## Comparing crystals that contain oxygen by maximum zone-centre phonon frequency without LO shift and volume per atom

This step of the workflow collects the maximum zone-centre phonon frequency without LO shift and volume per atom of 16 crystals that contain oxygen, each calculated with r2SCAN using the unnamed plane-wave code.

<table>
<tr><th>crystal</th><th>max. phonon at Γ, no LO shift (cm⁻¹)</th><th>volume per atom (Å³)</th></tr>
<tr><td>Cs2Sn2O3 (R-3m)</td><td>665.22</td><td>26.25</td></tr>
<tr><td>KAs4IO6 (P6/mmm)</td><td>784.30</td><td>18.79</td></tr>
<tr><td>WPbO4 (I4_1/amd)</td><td>954.39</td><td>17.34</td></tr>
<tr><td>ThHf2O6 (C2/m)</td><td>728.56</td><td>14.54</td></tr>
<tr><td>LaIn2BiO6 (R32)</td><td>641.21</td><td>13.98</td></tr>
<tr><td>MgZnHgO3 (P3m1)</td><td>597.52</td><td>13.40</td></tr>
<tr><td>LiInO (P4/mmm)</td><td>381.35</td><td>13.28</td></tr>
<tr><td>BaSrHfTiO6 (F-43m)</td><td>821.76</td><td>13.26</td></tr>
<tr><td>SiGeO4 (P2)</td><td>1122.56</td><td>13.07</td></tr>
<tr><td>ZrHf2TiO8 (Immm)</td><td>801.88</td><td>12.09</td></tr>
<tr><td>Fe3PO7 (R3m)</td><td>1057.43</td><td>11.75</td></tr>
<tr><td>TaO2 (P4_2/mnm)</td><td>706.39</td><td>11.71</td></tr>
<tr><td>HfTiO4 (P2_1/c)</td><td>807.72</td><td>11.45</td></tr>
<tr><td>Ti3N2O3 (Cmcm)</td><td>742.22</td><td>11.42</td></tr>
<tr><td>CoSnO3 (R-3)</td><td>619.65</td><td>11.35</td></tr>
<tr><td>Zr2SiGeO8 (I-4)</td><td>858.14</td><td>10.17</td></tr>
</table>

The volume per atom ranges from 10.17 Å³ for Zr2SiGeO8 to 26.25 Å³ for Cs2Sn2O3. For these crystals, the volume per atom does not follow the maximum zone-centre phonon frequency without LO shift in any clear way.